Transverse speed of sound and Poisson's ratio of crystals with the Heusler structure that contain silicon

What this table holds is the transverse speed of sound and Poisson's ratio of 6 crystals with the Heusler structure that contain silicon. None of it is measured: every value comes from PBEsol calculations run in the unnamed code.

<table>
<tr><th>crystal</th><th>transverse speed of sound (km/s)</th><th>Poisson's ratio</th></tr>
<tr><td>Ru2SiGe</td><td>3.2</td><td>0.3290</td></tr>
<tr><td>MnCo2Si</td><td>3.9</td><td>0.2896</td></tr>
<tr><td>LiIr2Si</td><td>3.1</td><td>0.2675</td></tr>
<tr><td>VMn2Si</td><td>4.4</td><td>0.2637</td></tr>
<tr><td>AlFe2Si</td><td>4.6</td><td>0.2574</td></tr>
<tr><td>LiCo2Si</td><td>4.4</td><td>0.2277</td></tr>
</table>

If you sort by Poisson's ratio, the transverse speeds of sound tend to drop as you go, so a higher Poisson's ratio mostly goes with a lower transverse speed of sound. An exception is Ru2SiGe: its Poisson's ratio is higher than that of LiIr2Si (0.3290 against 0.2675), yet its transverse speed of sound is higher (3.2 km/s against 3.1 km/s).